Band gap, density and mean nearest-neighbour distance for a set of crystals that contain chlorine

Listed below are 8 crystals that contain chlorine. For each, the band gap, density and mean nearest-neighbour distance were obtained by calculation with PBE in SIESTA 5.4.2.

```
crystal               band gap (eV)  density (g/cm³)  mean nearest-neighbour distance (Å)
Hg2AsCl (P3m1)                  0.0            6.744                                 2.67
Li2AuCl3 (P-3m1)                1.6            4.600                                 2.63
Cs2BrCl (P4/mmm)                4.6            4.081                                 3.67
LaCl3 (P6_3/m)                  3.7            3.722                                 2.98
Sr2Zr2P3Cl3 (Amm2)              0.0            3.714                                 2.68
Cs2AlInBrCl5 (I4mm)             2.6            3.441                                 2.74
Cs2Ba2Br3Cl3 (P-4m2)            4.1            3.255                                 3.23
CaVCl5 (C2/c)                   0.0            2.579                                 2.43
```

The mean nearest-neighbour distance and the band gap tend to rise together across the table. Of Sr2Zr2P3Cl3 and Li2AuCl3, it is Sr2Zr2P3Cl3 that has the larger mean nearest-neighbour distance (2.68 Å, against 2.63 Å for Li2AuCl3). Its band gap, however, is smaller: 0.0 eV against 1.6 eV. A mean band gap of 3.8 eV is found for the 3 crystals that contain bromine, and one of 1.1 eV for the rest.